Each of the 9 crystals of space group P-62m in the table was calculated with PBEsol in VASP 6.6.1, and the table gives the resulting band gap, mean nearest-neighbour distance and effective electron mass.

```
crystal      band gap (eV)  mean nearest-neighbour distance (Å)  electron mass (mₑ)
K5AgTe3              1.177                                 3.12               0.241
K5NaSe3              1.160                                 3.05               0.253
K5AgSe3              1.040                                 2.96               0.255
Mg4AsBr3Cl2          1.984                                 2.56               0.263
K5AgS3               1.135                                 2.85               0.308
Mg6SeS5              3.147                                 2.58               0.408
Zn2SnF6              2.615                                 2.09               0.477
Ca2PH3O6             1.289                                 1.41               0.497
Y3CF5                1.206                                 2.26               0.589
```

- Among these crystals, Y3CF5 has the largest effective electron mass, 0.589 mₑ, and K5AgTe3 has the smallest, 0.241 mₑ.
- On the whole, effective electron mass and mean nearest-neighbour distance move in opposite directions here: where the effective electron mass is larger, the mean nearest-neighbour distance is mostly smaller.
- The tendency does not hold for K5AgS3 and Mg4AsBr3Cl2. Although the effective electron mass of K5AgS3 is larger (0.308 mₑ compared with 0.263 mₑ), its mean nearest-neighbour distance of 2.85 Å is larger than the 2.56 Å of Mg4AsBr3Cl2.
- In the series K5AgS3 0.308 mₑ, K5AgSe3 0.255 mₑ, K5AgTe3 0.241 mₑ, only one element changes, moving down a group of the periodic table, and the effective electron mass falls at each step.
- Among the 4 crystals that contain potassium, the effective electron mass averages 0.264 mₑ. For the remaining crystals, the average is 0.447 mₑ.